Calculated formation energy, density and lattice parameter a of crystals with the rock-salt structure

Calculated values of the formation energy, density and lattice parameter a are presented for 6 crystals with the rock-salt structure. The calculations were carried out with UPET 0.3.1 at the PET-MAD-S 1.6 level. The mean atomic mass requires no calculation, as it is fixed by the chemical formula.

```
crystal,formation energy (eV/atom),density (g/cm³),mean atomic mass (u),a (Å)
CdS,-0.75,5.940,72,5.446
ScP,-1.71,3.340,38,5.325
ScSb,-1.13,5.407,83,5.895
ScN,-2.23,4.361,29,4.478
ScAs,-1.60,4.827,60,5.484
ScBi,-0.86,7.728,127,6.021
```

Values of the formation energy range from −2.23 eV/atom for ScN to −0.75 eV/atom for CdS. A higher formation energy is, for the most part, accompanied by a higher density. Comparing CdS with ScBi illustrates a departure from the trend. With a formation energy of −0.75 eV/atom against −0.86 eV/atom, CdS might be expected to follow the pattern, yet its density of 5.940 g/cm³ is lower than the 7.728 g/cm³ found for ScBi. For ScN −2.23 eV/atom, ScP −1.71 eV/atom, ScAs −1.60 eV/atom, ScSb −1.13 eV/atom, ScBi −0.86 eV/atom, where one element moves down its group while the rest of the composition is unchanged, each step raises the formation energy.